The table lists the mean nearest-neighbour distance and band gap of 13 films that contain phosphorus. All values were calculated with PBE in Quantum ESPRESSO 7.5.

| crystal | crystal structure | film | mean nearest-neighbour distance (Å) | band gap (eV) |
|---|---|---|---|---|
| In2B2SbP3(11-20) | – | 7 Å, Sb at the surface | 2.158 | 0.36 |
| Sc4In2PN5(10-10) | – | 11 Å, P at the surface | 2.229 | 0.00 |
| YPbPS(110) | – | 12 Å, Y at the surface | 2.817 | 0.00 |
| Ga2PN(11-20) | P3m1 | 3.6 Å | 1.961 | 2.30 |
| GaInP2(0001) | – | 13 Å, In at the surface | 2.347 | 0.00 |
| Bi4PClO4(010) | C2/m | 7.8 Å | 2.285 | 1.08 |
| SrZnPF(100) | – | 8 Å, Zn at the surface | 2.397 | 1.30 |
| LaY3P4(100) | I4/mmm | 8.7 Å | 2.816 | 0.00 |
| W3P2N(100) | – | 9 Å, N at the surface | 2.228 | 0.00 |
| YInPb2P2S2(110) | – | 12 Å, In at the surface | 2.820 | 0.00 |
| Nb4PBr(110) | P4mm | 7.1 Å | 2.597 | 0.00 |
| AgPS3(110) | C2/m | 22.6 Å | 2.151 | 1.36 |
| Al2PN(11-20) | P3m1 | 5.2 Å | 1.975 | 1.42 |

The table shows a trend. Where the mean nearest-neighbour distance is larger, the band gap is mostly smaller. One exception is SrZnPF(100). It has a larger mean nearest-neighbour distance than W3P2N(100) (2.397 Å against 2.228 Å), but its band gap is larger (1.30 eV against 0.00 eV). In2B2SbP3(11-20) and AgPS3(110) are close in mean nearest-neighbour distance, with 2.158 Å and 2.151 Å. Still, their values of band gap are far apart, 0.36 eV and 1.36 eV.